Distance to the site's neighbours, density of states near the Fermi level and substitution energy of point defects in crystals that contain oxygen

We calculated the distance to the site's neighbours, density of states near the Fermi level and substitution energy of 11 point defects in crystals that contain oxygen with r2SCAN, using the unnamed plane-wave code, and collect the values below.

| crystal | crystal structure | defect | mean distance to neighbours (Å) | DOS within 0.4 eV of the Fermi level (states/eV per atom) | substitution energy (eV) |
|---|---|---|---|---|---|
| Sr2RuO4 | I4/mmm | N-doped, cell of 35 atoms | 1.795 | 0.508 | 4.19 |
| RuO2 | Pa-3 | S-doped, cell of 48 atoms | 2.130 | 0.522 | 2.57 |
| VO2 | P4_2/mnm | Ti-doped, cell of 24 atoms | 1.955 | 0.392 | −1.89 |
| SrCuO2 | P4/mmm | Ga-doped, cell of 32 atoms | 1.916 | 0.153 | −1.77 |
| CaCuO2 | P4/mmm | Sc-doped, cell of 32 atoms | 2.319 | 0.162 | −1.41 |
| Ba6Bi3O2 | I4/mmm | Si-doped, cell of 33 atoms | 3.575 | 0.652 | 2.43 |
| Ca3InO | Pm-3m | Hf-doped, cell of 35 atoms | 2.109 | 0.451 | 0.71 |
| BaRuO3 | P6_3/mmc | Se-doped, cell of 30 atoms | 2.371 | 0.689 | 4.27 |
| La2BiO2 | I4/mmm | F-doped, cell of 25 atoms | 2.502 | 0.172 | −0.55 |
| CoPtO2 | R-3m | Ni-doped, cell of 28 atoms | 1.959 | 0.244 | 0.65 |
| CuO | P4_2/mmc | F-doped, cell of 32 atoms | 2.060 | 0.592 | −0.57 |

The substitution energy and the density of states near the Fermi level tend to move together. Where the substitution energy is higher, the density of states near the Fermi level is mostly higher too. An exception appears between Hf-doped Ca3InO (substitution energy 0.71 eV, density of states near the Fermi level 0.451 states/eV per atom) and F-doped CuO (substitution energy −0.57 eV, density of states near the Fermi level 0.592 states/eV per atom). The substitution energy is higher for Hf-doped Ca3InO, but its density of states near the Fermi level is lower. Crystals that contain ruthenium (3 in the table) reach a mean substitution energy of 3.68 eV, compared with −0.30 eV for the rest. The substitution energy spans from −1.89 eV for Ti-doped VO2 to 4.27 eV for Se-doped BaRuO3. The defects are neutral, and their energies are for atoms exchanged with the pure elements.